**Data set: minimum direct gaps of crystals that contain tellurium**

The data set covers 14 crystals that contain tellurium. Their minimum direct gaps are computed values, from HSE03 calculations run in VASP. All structures were relaxed with r2SCAN in an earlier step, and were not relaxed again for these calculations. Unlike the other columns, the mean atomic mass comes straight from the composition and involves no calculation of the crystal.

| crystal | minimum direct gap (eV) | mean atomic mass (u) |
|---|---|---|
| Mg5TeSeS3 (Imm2) | 2.73 | 42.43 |
| Mg4TeSe2S (Cm) | 2.71 | 51.85 |
| Zn5TeSeS3 (Imm2) | 1.99 | 62.97 |
| Mg5Te3Se2 (C2/m) | 1.45 | 66.23 |
| ScCuTe2 (P3m1) | 1.35 | 90.93 |
| Ge3Te2Se (C2/m) | 0.42 | 92.01 |
| MgCdTe2 (R3m) | 1.92 | 97.98 |
| In2Ge2Te4S (Cm) | 0.71 | 101.93 |
| Cu2HgSiTe3Se (Cm) | 0.62 | 102.19 |
| ZnPbTeS (R3m) | 1.79 | 108.06 |
| Cd8Te5Se3 (Pm) | 0.95 | 110.89 |
| Cd5Te4Se (I-4m2) | 1.20 | 115.14 |
| HgCdTe2 (R3m) | 0.33 | 142.05 |
| Pb3Te2S (I4/mmm) | 0.61 | 151.48 |

On the whole, minimum direct gap and mean atomic mass move in opposite directions: where the minimum direct gap is larger, the mean atomic mass tends to be lower. The trend does not hold for Cd5Te4Se and Ge3Te2Se. Although Cd5Te4Se has the larger minimum direct gap of the two (1.20 eV versus 0.42 eV), its mean atomic mass of 115.14 u is higher than that of Ge3Te2Se (92.01 u). Splitting the table, the 4 crystals that contain magnesium average 2.20 eV in minimum direct gap, and the remainder 1.00 eV.